## Net spin moment per atom and formation energy of crystals of space group R-3m

The following table gives the net spin moment per atom and formation energy of 7 crystals of space group R-3m, as calculated with PBE in Quantum ESPRESSO.

```
crystal,net moment per atom (μB),formation energy (eV/atom)
Fe2Co3Ni3,1.577,0.0601
Co3Ir,1.391,0.0756
InFe2Co4Pb,1.383,0.2163
CrAgO2,0.750,-1.3312
Ni3Cu,0.427,0.0158
Li3VNi3O8,0.267,-1.4749
Fe2SO,0.001,-0.4706
```

Among these crystals, Li3VNi3O8 had the lowest formation energy (-1.4749 eV/atom) and InFe2Co4Pb the highest (0.2163 eV/atom). In most cases, a higher formation energy was accompanied by a larger net spin moment per atom. A comparison of InFe2Co4Pb and Fe2Co3Ni3 gave a contrary result: InFe2Co4Pb had a higher formation energy (0.2163 eV/atom, against 0.0601 eV/atom for Fe2Co3Ni3), but its net spin moment per atom was smaller (1.383 μB, against 1.577 μB). Separating the 3 crystals that contain oxygen from the others gave a mean formation energy of -1.0922 eV/atom for the former and 0.0920 eV/atom for the latter.